Computed density and lattice parameter a of crystals of space group I-42m that contain lead

I computed density and lattice parameter a for 14 crystals of space group I-42m that contain lead with PBEsol, using GPAW. The results are in the table. I took the mean atomic mass from the formula, not from the calculations.

| crystal | density (g/cm³) | mean atomic mass (u) | a (Å) |
|---|---|---|---|
| TiAl2PbO6 | 6.666 | 41 | 5.227 |
| BaRu2PbO6 | 8.624 | 64 | 5.579 |
| SrHf2PbO6 | 9.073 | 75 | 5.740 |
| CaTi2PbO6 | 6.278 | 44 | 5.435 |
| BaAl2PbO6 | 7.330 | 49 | 5.405 |
| SrRu2PbO6 | 8.234 | 59 | 5.495 |
| KYPb2O6 | 7.479 | 64 | 5.742 |
| SrAl2PbO6 | 6.952 | 44 | 5.304 |
| HfAl2PbO6 | 8.608 | 54 | 5.219 |
| MnCu2PbS4 | 5.331 | 65 | 5.575 |
| Cu2HgPbS4 | 6.325 | 83 | 5.590 |
| ZnCu2PbS4 | 5.415 | 66 | 5.473 |
| ZrAl2PbO6 | 7.201 | 45 | 5.222 |
| Ga4Sn3Pb | 7.567 | 105 | 7.752 |

The lattice parameter a is largest for Ga4Sn3Pb, with 7.752 Å, and smallest for HfAl2PbO6, with 5.219 Å. A larger lattice parameter a tends to go with a higher mean atomic mass, though not in every case. One exception: CaTi2PbO6 has a larger lattice parameter a than HfAl2PbO6, 5.435 Å against 5.219 Å, but its mean atomic mass is lower, 44 u against 54 u. The 10 crystals that contain oxygen have a mean lattice parameter a of 5.437 Å. The others average 6.098 Å. In the series TiAl2PbO6 5.227 Å, ZrAl2PbO6 5.222 Å, HfAl2PbO6 5.219 Å, one element steps down its group, and the lattice parameter a falls at each step.